Crystals of three elements: mean nearest-neighbour distance, maximum zone-centre phonon frequency without LO shift and minimum optical phonon frequency

Calculated with PBEsol in SIESTA 5.4.2: mean nearest-neighbour distance, maximum zone-centre phonon frequency without LO shift and minimum optical phonon frequency for 14 crystals of three elements.

<table>
<tr><th>crystal</th><th>structure</th><th>mean nearest-neighbour distance (Å)</th><th>max. phonon at Γ, no LO shift (cm⁻¹)</th><th>min. optical phonon at Γ (cm⁻¹)</th></tr>
<tr><td>TaSnS2</td><td>P6_3/mmc</td><td>2.55</td><td>398.82</td><td>16</td></tr>
<tr><td>NaNbS3</td><td>R3c</td><td>2.40</td><td>465.33</td><td>-35</td></tr>
<tr><td>CoNiS3</td><td>R-3</td><td>2.21</td><td>407.21</td><td>171</td></tr>
<tr><td>TaFeSb</td><td>half-Heusler</td><td>2.56</td><td>281.85</td><td>185</td></tr>
<tr><td>LiAlSn</td><td>half-Heusler</td><td>2.78</td><td>305.06</td><td>267</td></tr>
<tr><td>Al3WN2</td><td>Imm2</td><td>1.99</td><td>668.75</td><td>-118</td></tr>
<tr><td>AlNi2W</td><td>Heusler</td><td>2.54</td><td>320.29</td><td>176</td></tr>
<tr><td>HfCu2P2</td><td>P-3m1</td><td>2.36</td><td>364.72</td><td>118</td></tr>
<tr><td>VBS4</td><td>I-4</td><td>1.98</td><td>592.09</td><td>71</td></tr>
<tr><td>TiNb3N4</td><td>Pm-3m</td><td>2.18</td><td>507.76</td><td>-198</td></tr>
<tr><td>Al3SbAs2</td><td>P3m1</td><td>2.50</td><td>370.08</td><td>52</td></tr>
<tr><td>NiAg5Sn2</td><td>Pmm2</td><td>2.81</td><td>191.81</td><td>45</td></tr>
<tr><td>MgGeAs2</td><td>I-42d</td><td>2.51</td><td>294.21</td><td>63</td></tr>
<tr><td>Rb2SnCl6</td><td>Fm-3m</td><td>2.72</td><td>303.47</td><td>40</td></tr>
</table>

Of all entries, NiAg5Sn2 has the largest mean nearest-neighbour distance, 2.81 Å, and VBS4 the smallest mean nearest-neighbour distance, 1.98 Å. A larger mean nearest-neighbour distance generally goes with a lower maximum zone-centre phonon frequency without LO shift here, though not in every case. One exception: the mean nearest-neighbour distance of TaSnS2 is larger than that of HfCu2P2, 2.55 Å against 2.36 Å, yet its maximum zone-centre phonon frequency without LO shift, 398.82 cm⁻¹, is higher than 364.72 cm⁻¹.

Imaginary frequencies are written as negative values here. Any such value means the structure is not stable in this form.